## Results for crystals that contain zirconium: formation energy and density

The table lists the formation energy and density of 17 crystals that contain zirconium, which we calculate with SevenNet-l3i5 in SevenNet.

\begin{tabular}{lrrr}
\hline
crystal & structure & formation energy (eV/atom) & density (g/cm³) \\
\hline
ZrAu2 & I4/mmm & -0.5803 & 13.911 \\
Zr2HfVN4 & Pmm2 & -1.5126 & 8.554 \\
ZrNbPb2O6 & I4mm & -2.1595 & 7.914 \\
ZrMn2 & P6\_3/mmc & -0.2204 & 7.750 \\
ZrHfCd2O6 & P4/mmm & -2.1734 & 6.957 \\
Zr3Te2S & R32 & -1.0215 & 6.905 \\
Sr2ZrHfO6 & Pmma & -3.3177 & 6.347 \\
Zr2HfGeSe8 & P-42m & -0.8764 & 6.154 \\
ZrGeTe4 & Cmc2\_1 & -0.5253 & 5.825 \\
NaZr2BiO6 & Pmm2 & -2.5168 & 5.726 \\
BaSrZr2O6 & Cmmm & -3.2164 & 5.582 \\
Zr3TiO8 & Pmm2 & -3.1804 & 5.423 \\
Zr2TiAl & R-3m & -0.1799 & 5.361 \\
ZrSi2 & Fddd & -0.5676 & 4.851 \\
ZrAsN2Cl & I-4m2 & -0.3874 & 4.577 \\
Zr3TiO8 & C222 & -3.2440 & 4.420 \\
Mg2Zr3O8 & P6\_3mc & -3.0404 & 4.409 \\
\hline
\end{tabular}

ZrAu2 has the highest density in the table (13.911 g/cm³), and Mg2Zr3O8 has the lowest density (4.409 g/cm³). The formation energy does not follow the density in any clear way across these crystals.